# Crystals of four elements: densities of states near the Fermi level

We calculate the densities of states near the Fermi level of 17 crystals of four elements with RPBE, running GPAW 26.7.0, and collect the results in this table. The calculations start from structures already relaxed with PBEsol. The formula alone fixes the mean atomic mass, so this column is not a calculated result.

```
crystal              mean atomic mass (u)  DOS within 0.2 eV of the Fermi level (states/eV per atom)
TiCr2WC2 (P4mm)                     59.95                                                      0.604
CoNiPdPt (Pmmm)                    104.78                                                      1.314
Ti2MnFeO6 (R3)                      30.25                                                      0.392
Ni2Ir2SiGe3 (Pm)                    93.48                                                      0.316
CoPdSiGe (Pm)                       66.52                                                      0.318
Nb2CoCuSn2 (P3m1)                   90.95                                                      0.799
TiTaNb2C4 (I-4m2)                   57.83                                                      0.328
Ga3AsPN (P3m1)                      54.85                                                      0.087
TiSnPbC (P3m1)                      96.45                                                      0.718
Ti3NbSi2Ge2 (Pmmm)                  54.74                                                      0.593
Cd2SnTeSe2 (P-3m1)                 104.85                                                      0.120
MgZr2As3Cl (P4/mmm)                 66.71                                                      0.309
LuNi2B2C (I4/mmm)                   54.33                                                      0.488
PdPtSiGe (Pm)                      100.55                                                      0.277
Rb2MnAgF6 (Fm-3m)                   44.77                                                      0.218
AlB2P2N (Imm2)                      20.76                                                      0.126
Ni3Pd3Si2Ge (P-6)                   69.35                                                      0.245
```

Ga3AsPN shows the lowest density of states near the Fermi level (0.087 states/eV per atom), while CoNiPdPt shows the highest (1.314 states/eV per atom). We see no clear link between the density of states near the Fermi level and the mean atomic mass across this table. The mean density of states near the Fermi level is 0.810 states/eV per atom among the 3 crystals that contain cobalt and 0.344 states/eV per atom among the others. Whether all of these crystals can be made lies outside what these calculations show. Some are known only on paper.